Here you will find 14 crystals of space group R3 that contain oxygen, each with its transverse speed of sound, minimum optical phonon frequency and longitudinal speed of sound as calculated in UPET 0.3.1 at the PET-OMat-S level.

```
crystal     transverse speed of sound (km/s)  min. optical phonon at Γ (cm⁻¹)  longitudinal speed of sound (km/s)
Mg2SiGeO6                                4.9                              228                               8.577
TiMnAl2O6                                4.6                              150                               8.433
AlFe3O6                                  4.5                              180                               8.223
Mg2TiGeO6                                4.4                              186                               7.971
MgTi2CoO6                                4.1                              168                               7.776
Ni3SeO6                                  3.8                              162                               6.814
Ti2ZnNiO6                                3.7                              132                               7.257
Sc2FeRuO6                                3.4                              171                               7.098
AlFe2BiO6                                3.2                              114                               6.133
VIn3O6                                   3.0                              125                               6.073
LiHf2FeO6                                3.0                              115                               5.516
AlFeBi2O6                                2.6                               83                               4.831
YFeBi2O6                                 2.1                               75                               4.259
WGe3Pb3O12                               1.3                               54                               2.587
```

Mg2SiGeO6 has the highest minimum optical phonon frequency in the table, at 228 cm⁻¹, and WGe3Pb3O12 the lowest, at 54 cm⁻¹. As a rule, the minimum optical phonon frequency and the longitudinal speed of sound go up together here, though not in every case.

It does not hold for Sc2FeRuO6 and TiMnAl2O6. Here the crystal with the higher minimum optical phonon frequency, Sc2FeRuO6 (171 cm⁻¹ against 150 cm⁻¹), is also the one whose longitudinal speed of sound is lower (7.098 km/s against 8.433 km/s). The same break in the trend shows up for Ni3SeO6 and Ti2ZnNiO6. Although Ni3SeO6 has the higher minimum optical phonon frequency of the two (162 cm⁻¹ versus 132 cm⁻¹), its longitudinal speed of sound (6.814 km/s) is lower than that of Ti2ZnNiO6 (7.257 km/s). Averaged over the 3 crystals that contain magnesium, the minimum optical phonon frequency is 194 cm⁻¹. For the rest it is 124 cm⁻¹.